For 9 crystals that contain potassium, the formation energy, volume per atom and density given here were calculated with MACE-MPA-0, using MACE 0.3.16. The mean atomic mass follows from the formula, so it is not a calculated result.

| crystal | structure | formation energy (eV/atom) | volume per atom (Å³) | density (g/cm³) | mean atomic mass (u) |
|---|---|---|---|---|---|
| KCO2 | Pbam | -1.7268 | 15.145 | 2.278 | 21 |
| K3I2Br | P-3m1 | -1.7081 | 43.285 | 2.884 | 75 |
| K2InCuCl6 | Fm-3m | -1.4165 | 26.328 | 2.960 | 47 |
| K2Na3Ag3Se4 | Cm | -0.7606 | 29.142 | 3.735 | 66 |
| RbKNb2O6 | R3m | -2.5615 | 14.069 | 4.796 | 41 |
| KLaZr2O6 | Fm-3m | -3.1885 | 14.528 | 5.217 | 46 |
| KTlPb2I6 | C2/m | -0.9805 | 44.172 | 5.336 | 142 |
| KLaHf2O6 | C2/m | -3.3576 | 19.111 | 5.483 | 63 |
| KLaTiRuO6 | P4/mmm | -2.5162 | 12.483 | 5.626 | 42 |

Taken as a whole, the table shows a tendency for the mean atomic mass to be higher in crystals whose volume per atom is larger. Not every pair follows the pattern. For KCO2 and KLaTiRuO6, the volumes per atom are 15.145 Å³ and 12.483 Å³, so KCO2 has the larger volume per atom, yet the mean atomic masses are 21 u and 42 u, and the mean atomic mass of KCO2 is the lower one.